Calculated shear modulus, elastic constant C11, elastic constant C33 and formation energy of crystals that contain niobium

In this example we look at 18 crystals that contain niobium. For each of them the table gives the shear modulus, elastic constant C11, elastic constant C33 and formation energy, all calculated with PBEsol using VASP 6.6.1.

| crystal | shear modulus (GPa) | C11 (GPa) | C33 (GPa) | formation energy (eV/atom) |
|---|---|---|---|---|
| NbCu3Te4 (I-42m) | 8.8 | 71 | 73.29 | -0.0129 |
| NbAu3 (P4/mmm) | 48.6 | 237 | 233.85 | -0.1413 |
| NbAsO5 (P4/nmm) | 53.5 | 249 | 125.63 | -1.9944 |
| TaNb6 (I4/mmm) | 33.7 | 268 | 269.29 | -0.0039 |
| NbMoSi4 (P4/mmm) | 160.6 | 321 | 459.10 | -0.5818 |
| NbGaPb2O6 (P4/mmm) | 92.4 | 327 | 270.74 | -1.9517 |
| NbRu2Mo (P4/mmm) | 81.3 | 332 | 343.11 | -0.0066 |
| CsNaNb2O6 (P4/mmm) | 108.5 | 336 | 386.33 | -2.4828 |
| Nb3AlRu2 (P4/mmm) | 74.5 | 354 | 249.12 | -0.2024 |
| Nb2Mo (I4/mmm) | 65.1 | 359 | 330.38 | -0.1037 |
| TaNbCo6 (P4/mmm) | 146.5 | 407 | 406.91 | -0.2439 |
| K3Ta2NbO9 (P4/mmm) | 126.0 | 443 | 442.63 | -2.7215 |
| NbCo2Ir (P4/mmm) | 160.3 | 448 | 431.96 | -0.3561 |
| Hf2NbCN2 (P3m1) | 186.4 | 525 | 482.16 | -1.5129 |
| NbRhIr2 (P4/mmm) | 203.1 | 536 | 519.61 | -0.6128 |
| ZrNb3C2N2 (P3m1) | 153.8 | 547 | 586.30 | -1.0695 |
| TaNb2CN2 (P3m1) | 208.6 | 589 | 826.92 | -1.0270 |
| Ta2NbN3 (R32) | 246.2 | 648 | 845.47 | -1.3679 |

Of all the crystals listed, Ta2NbN3 has the highest elastic constant C11 (648 GPa) and NbCu3Te4 the lowest (71 GPa). There is a clear trend between the elastic constant C33 and the elastic constant C11. On the whole, the crystals with a higher elastic constant C33 also show a higher elastic constant C11. The comparison of NbMoSi4 with Nb2Mo goes against the trend. Although NbMoSi4 has the higher elastic constant C33 of the two, 459.10 GPa rather than 330.38 GPa, its elastic constant C11 is lower: 321 GPa against 359 GPa. Averaged over the 4 crystals that contain nitrogen, the elastic constant C11 is 577 GPa. For all the other crystals, the average is 335 GPa.

Calculations like these cannot tell us whether every one of these crystals can actually be made, and some of them exist only on paper.